**Results table: band gaps of crystals that contain titanium**

Calculated with AM05 in SIESTA 5.4.2, the band gaps of 9 crystals that contain titanium are collected in the table below. All geometries come from an earlier relaxation with PBEsol. Unlike the other columns, the mean atomic mass is taken from the formula rather than calculated.

\begin{tabular}{lrr}
\hline
crystal & mean atomic mass (u) & band gap (eV) \\
\hline
TiSiC2 (P3m1) & 25 & 0.685 \\
TiSn2Pb3O9 (Pm) & 70 & 1.496 \\
TiTa2C3 (I4/mmm) & 74 & 0.000 \\
MgTiSb2S6 (R3) & 51 & 0.699 \\
Ti8CN3 (C222) & 36 & 0.000 \\
Zr2Hf2TiO10 (R-3m) & 50 & 2.038 \\
BaSrHfTiO6 (P4/mmm) & 55 & 1.752 \\
ZrHfTiN3 (P3m1) & 60 & 0.000 \\
HfTi2N3 (P-3m1) & 53 & 0.000 \\
\hline
\end{tabular}

In this set, knowing the mean atomic mass of a crystal says little about its band gap. With a mean atomic mass of 51 u for MgTiSb2S6 and 50 u for Zr2Hf2TiO10, the two are close in mean atomic mass. Their band gaps, 0.699 eV and 2.038 eV, are not.